Listed below are 10 point defects in crystals that contain oxygen with their change in volume per atom, substitution energy and distance to the site's neighbours. All values were calculated with PBEsol, using the unnamed plane-wave code.

\begin{tabular}{lrrrrr}
\hline
crystal & crystal structure & defect & change in volume (\%) & substitution energy (eV) & mean distance to neighbours (Å) \\
\hline
ZnNi3O4 & R-3m & Ga-doped, cell of 32 atoms & 1.100 & -1.480 & 2.0160 \\
Sr2ZnMoO6 & I4/m & W-doped, cell of 40 atoms & 0.197 & -1.039 & 1.9174 \\
ZnCdO2 & R-3m & In-doped, cell of 28 atoms & 1.117 & -0.456 & 2.2225 \\
SrCuO2 & P4/mmm & Te-doped, cell of 32 atoms & 3.019 & -0.016 & 2.0405 \\
LiO & P6\_3/mmc & Ca-doped, cell of 72 atoms & 3.225 & 0.167 & 2.2432 \\
Ta2O5 & Cmmm & Zr-doped, cell of 28 atoms & 1.403 & 0.825 & 2.0807 \\
Bi2TeO2 & I4/mmm & Sb-doped, cell of 25 atoms & 0.709 & 1.375 & 3.7217 \\
BaAl2O4 & P6\_322 & S-doped, cell of 42 atoms & 4.430 & 3.371 & 2.2390 \\
Sc3InO & Pm-3m & P-doped, cell of 35 atoms & 4.149 & 4.177 & 2.3919 \\
SiO2 & P4\_12\_12 & Pb-doped, cell of 24 atoms & 5.359 & 7.382 & 2.0391 \\
\hline
\end{tabular}

- As a rule, though with exceptions, a crystal with a larger change in volume per atom here also has a higher substitution energy.
- One exception: Te-doped SrCuO2 has a larger change in volume per atom than Sb-doped Bi2TeO2, 3.019 % against 0.709 %, but a lower substitution energy, -0.016 eV against 1.375 eV.
- Taking the 3 crystals that contain zinc, the substitution energy averages -0.992 eV, against 2.469 eV for the remainder.
- At the top of the range in substitution energy stands Pb-doped SiO2, with 7.382 eV. At the bottom stands Ga-doped ZnNi3O4, with -1.480 eV.

Defect energies here are for neutral defects, with atoms exchanged with the pure elements.